For 11 crystals that contain sodium, the table gives the Young's modulus, volume per atom and transverse speed of sound as calculated with LDA in SIESTA. The formula fixes the mean atomic mass, so no calculation enters it.

```
crystal                mean atomic mass (u)  Young's modulus (GPa)  volume per atom (Å³)  transverse speed of sound (km/s)
NaGa2AgSe4 (I-4)                       73.3                     30                 24.73                              1.47
Na4H3Cl (Pm-3m)                        16.3                     48                 16.28                              3.44
Na3Sb (P6_3/mmc)                       47.7                     36                 27.38                              2.24
Na2SbPN4 (I-4)                         31.8                    127                 12.71                              3.45
NaLiSe (P4/nmm)                        36.3                     51                 20.73                              2.66
NaAu2 (cubic Laves)                   139.0                     95                 19.46                              1.72
NaCu2 (cubic Laves)                    50.0                    114                 14.25                              2.77
NaAuSe (P6_3/mmc)                      99.6                     39                 21.50                              1.37
NaAlGe (half-Heusler)                  40.9                     91                 20.27                              3.34
NaCuSe (P4/nmm)                        55.2                     69                 17.59                              2.26
NaAg2 (cubic Laves)                    79.6                     83                 19.39                              2.17
```

We find the highest transverse speed of sound for Na2SbPN4, at 3.45 km/s, and the lowest transverse speed of sound for NaAuSe, at 1.37 km/s. On the whole, the crystals with the higher transverse speed of sound have the lower mean atomic mass. The tendency fails for Na2SbPN4 against Na4H3Cl: the transverse speed of sound of Na2SbPN4 is higher (3.45 km/s versus 3.44 km/s), and still its mean atomic mass is higher (31.8 u versus 16.3 u).